# Density of states near the Fermi level and elastic constant C12 for crystals of three elements

The calculations covered 19 crystals of three elements. They were done in VASP 6.6.1 with PBE. The table records the density of states near the Fermi level and elastic constant C12 for each.

| crystal | structure | DOS within 0.2 eV of the Fermi level (states/eV per atom) | C12 (GPa) |
|---|---|---|---|
| Cr2CN | P4/mmm | 0.7 | 212.9 |
| MnWAs | P4/nmm | 1.0 | 196.9 |
| RuBiO3 | R3c | 0.7 | 187.3 |
| V3InN4 | Pm-3m | 0.8 | 145.2 |
| Nb3ZnNi | I4mm | 0.7 | 138.6 |
| TlCo3N | Pm-3m | 0.7 | 132.2 |
| TiCu2Ag | Heusler | 0.8 | 119.2 |
| CuPtSb | half-Heusler | 0.5 | 114.4 |
| V6NiCu | Pm-3 | 1.5 | 106.1 |
| AlInPd | half-Heusler | 0.4 | 77.3 |
| CoNiCu | I4mm | 0.9 | 73.0 |
| KCoF3 | cubic perovskite | 1.0 | 59.8 |
| GaCd3N | Pm-3m | 0.6 | 54.5 |
| Li2ZnAl | Heusler | 0.3 | 36.3 |
| LiMg2Ga | Heusler | 0.3 | 33.8 |
| Sc3PbB | Pm-3m | 0.3 | 26.8 |
| ScSn3As4 | Pm-3m | 0.3 | 24.1 |
| ZrWTe8 | P422 | 0.3 | 14.2 |
| K2InTl | F-43m | 0.3 | 10.1 |

Density of states near the Fermi level and elastic constant C12 tended to rise together. A higher density of states near the Fermi level usually came with a higher elastic constant C12. The tendency failed for V6NiCu and Cr2CN. V6NiCu had a higher density of states near the Fermi level (1.5 states/eV per atom against 0.7 states/eV per atom). But its elastic constant C12 of 106.1 GPa was lower than the 212.9 GPa of Cr2CN. The highest elastic constant C12 belonged to Cr2CN. It came to 212.9 GPa. The lowest belonged to K2InTl, at 10.1 GPa.